### Point defects in crystals that contain gallium compared by outward shift of the neighbours, defect formation energy and maximum shift of a host atom

Collected here are 9 point defects in crystals that contain gallium together with their outward shift of the neighbours, defect formation energy and maximum shift of a host atom, as calculated in UPET with PET-MAD-S 1.6.

| crystal | crystal structure | defect | mean outward shift of neighbours (Å) | defect formation energy (eV) | max. shift of a host atom (Å) |
|---|---|---|---|---|---|
| GaIn3SbP3 | R3m | Ga vacancy, cell of 31 atoms | -0.50 | 2.3 | 2.2 |
| GaInSbAs | R3m | Ga vacancy, cell of 27 atoms | -0.11 | 2.4 | 0.4 |
| KGa2In2 | I4/mmm | K-on-In antisite, cell of 25 atoms | 0.25 | 1.1 | 0.3 |
| Ga3Ru | P4_2/mnm | Ga vacancy (3-fold site), cell of 31 atoms | 0.08 | 1.7 | 0.2 |
| Al3Ga4Sb7 | Cm | Sb-on-Ga antisite (site 4 of 4), cell of 42 atoms | 0.20 | 1.6 | 0.2 |
| Ga2In4Se5S | – | Ga-on-In antisite (site 2 of 4), sheet, cell of 36 atoms | -0.16 | 0.0 | 0.2 |
| GaInAs2 | Amm2 | Ga-on-In antisite (site 3 of 3), cell of 32 atoms | -0.13 | -0.1 | 0.1 |
| Ti2AlGa | Pmmm | Ti vacancy, cell of 31 atoms | -0.03 | 1.9 | 0.1 |
| Ga4C3 | R-3m | C vacancy (4-fold site), cell of 27 atoms | 0.01 | 0.6 | 0.1 |

Among these crystals, the Ga vacancy in GaIn3SbP3 has the smallest outward shift of the neighbours, -0.50 Å, and the K-on-In antisite in KGa2In2 the largest, 0.25 Å. In this table, the outward shift of the neighbours and the maximum shift of a host atom show no clear relation to each other. Among the crystals, 5 contain indium. Their outward shift of the neighbours averages -0.13 Å, while that of the others averages 0.07 Å. We treat the defects as neutral, and their energies are taken relative to the pure elements with which atoms are exchanged.